Calculated with PET-OMat-S in UPET, the mean nearest-neighbour distance and Debye temperature of 10 crystals of space group P4mm are listed here.

```
crystal	mean nearest-neighbour distance (Å)	elastic Debye temperature (K)
Cs2KLiCl4	2.88	123
MnFe3Pd2Pt2	2.69	333
TiNiRuW	2.55	357
CoNiCuPt	2.54	373
TaAlCoRu	2.61	382
MnFeCo2Ni2	2.48	419
HfWMo2N2	2.18	466
Al3CoNiRh	2.51	501
Nb2CrWN2	2.13	533
WMoP2O10	1.64	541
```

The largest mean nearest-neighbour distance is that of Cs2KLiCl4, at 2.88 Å, and the smallest is that of WMoP2O10, at 1.64 Å. Where the Debye temperature is higher, the mean nearest-neighbour distance is mostly smaller. The tendency fails for TaAlCoRu and TiNiRuW: Debye temperature 382 K against 357 K, mean nearest-neighbour distance 2.61 Å against 2.55 Å. The crystal with the higher Debye temperature, TaAlCoRu, has the larger mean nearest-neighbour distance.